## Calculated gap between filled and empty levels and maximum atomic spin moment of point defects in crystals that contain fluorine

Below you will find 17 point defects in crystals that contain fluorine, each with its gap between filled and empty levels and maximum atomic spin moment. These numbers were calculated, not measured: the method is PBE, and the program is VASP 6.6.1.

| crystal | crystal structure | defect | gap between filled and empty levels (eV) | max. spin moment of an atom (μB) |
|---|---|---|---|---|
| CsF | rock salt | Cs vacancy, cell of 31 atoms | 0.00 | 0.071 |
| PbClF | P6_3/mmc | 12.5% O | 0.43 | 0.666 |
| Na2BrF | P4/mmm | O-doped, cell of 32 atoms | 0.00 | 0.679 |
| GaF3 | R-3c | V-doped, cell of 32 atoms | 0.44 | 1.843 |
| K2TiF6 | P-3m1 | K vacancy, cell of 26 atoms | 0.00 | 0.084 |
| HfZnF6 | Fm-3m | Cr-doped, cell of 32 atoms | 0.00 | 3.666 |
| RhF3 | R-3c | Rh vacancy, cell of 31 atoms | 0.05 | 0.587 |
| NaZr2CoF11 | C2/m | 9.09% O | 0.00 | 3.044 |
| La2SbClF2 | P4mm | F vacancy, cell of 23 atoms | 0.11 | 0.107 |
| CdPtF6 | R-3 | In-doped, cell of 32 atoms | 0.00 | 0.169 |
| MgZnF4 | Cmmm | Li-doped, cell of 24 atoms | 0.00 | 0.105 |
| AlF3 | R-3c | F interstitial, cell of 33 atoms | 0.00 | 0.686 |
| LiHF2 | R-3m | Cd-doped, cell of 64 atoms | 0.40 | 0.373 |
| CaClF | P4/nmm | Cl interstitial, cell of 49 atoms | 0.00 | 0.311 |
| BaSn2PbF8 | – | F vacancy (site 4 of 4), sheet, cell of 23 atoms | 1.07 | 0.336 |
| NaCo5O3F5 | Cm | Co vacancy (next to 4 F and 2 O), cell of 27 atoms | 0.00 | 2.695 |
| PbIF | – | Bi-doped, sheet, cell of 24 atoms | 0.74 | 0.427 |

The maximum atomic spin moment does not follow the gap between filled and empty levels in any clear way for these crystals. The 3 crystals that contain sodium have a mean maximum atomic spin moment of 2.139 μB. For the others, the mean is 0.674 μB.